For 8 crystals that contain tin, the Fermi velocity and volume per atom were calculated with PBEsol using VASP 6.6.1, and the results are collected in the table below.

<table>
<tr><th>crystal</th><th>structure</th><th>mean Fermi velocity (×10⁵ m/s)</th><th>volume per atom (Å³)</th></tr>
<tr><td>ZnCo2Sn</td><td>P4/mmm</td><td>2.713</td><td>13.0</td></tr>
<tr><td>ZrGeSnC</td><td>P3m1</td><td>3.554</td><td>19.5</td></tr>
<tr><td>NiSnC</td><td>half-Heusler</td><td>5.170</td><td>13.9</td></tr>
<tr><td>LuHgSn</td><td>half-Heusler</td><td>6.093</td><td>26.0</td></tr>
<tr><td>SnPbAs2</td><td>R3m</td><td>6.102</td><td>29.6</td></tr>
<tr><td>GeSnCS</td><td>R3m</td><td>7.132</td><td>19.1</td></tr>
<tr><td>HgSnTeSe</td><td>R3m</td><td>8.165</td><td>26.5</td></tr>
<tr><td>GeSn2</td><td>fluorite</td><td>9.580</td><td>26.9</td></tr>
</table>

Crystals with a larger volume per atom generally have a higher Fermi velocity as well, although the trend is not without exceptions. Compare LuHgSn with GeSnCS: the former has the larger volume per atom, at 26.0 Å³ against 19.1 Å³, but its Fermi velocity of 6.093 ×10⁵ m/s is lower than the 7.132 ×10⁵ m/s of GeSnCS. The comparison of SnPbAs2 with HgSnTeSe also runs counter to the trend. With 29.6 Å³, SnPbAs2 has the larger volume per atom (the value for HgSnTeSe is 26.5 Å³), but its Fermi velocity of 6.102 ×10⁵ m/s is lower than the 8.165 ×10⁵ m/s obtained for HgSnTeSe. The 3 crystals that contain carbon have a mean volume per atom of 17.5 Å³, compared with 24.4 Å³ for the rest. SnPbAs2 tops the table for volume per atom with 29.6 Å³, while ZnCo2Sn comes last with 13.0 Å³.